## Crystals of space group R3m that contain carbon and their density, formation energy and mean nearest-neighbour distance

For 11 crystals of space group R3m that contain carbon, the table gives the density, formation energy and mean nearest-neighbour distance. These values come from calculations with r2SCAN, carried out in VASP 6.6.1.

```
crystal    density (g/cm³)  formation energy (eV/atom)  mean nearest-neighbour distance (Å)
Si4C                  2.59                       0.253                                 2.09
SiC3                  3.28                       0.391                                 1.65
Si2GeC                3.68                       0.377                                 2.05
Si5Sn3C6              4.54                       0.770                                 1.96
Si3Ge3SnC             4.59                       0.288                                 2.19
Si2Sn2C               4.70                       0.664                                 2.29
Ge4Sn3C               5.75                       0.364                                 2.33
HfTi4C2N3             7.07                      −1.617                                 2.15
TiTaC                 9.83                      −0.679                                 2.13
VWCO                 10.57                      −0.773                                 2.08
Hf4TiC2N3            11.93                      −1.677                                 2.24
```

As a rule, though not a strict one, the crystals with a higher formation energy are those with a lower density. One exception is Si2Sn2C compared with Si4C. Although the formation energy of Si2Sn2C is higher, at 0.664 eV/atom against 0.253 eV/atom, its density of 4.70 g/cm³ is higher than the 2.59 g/cm³ of Si4C. Grouping by whether they contain titanium, we find a mean formation energy of −1.324 eV/atom for the 3 that do and 0.292 eV/atom for those that do not.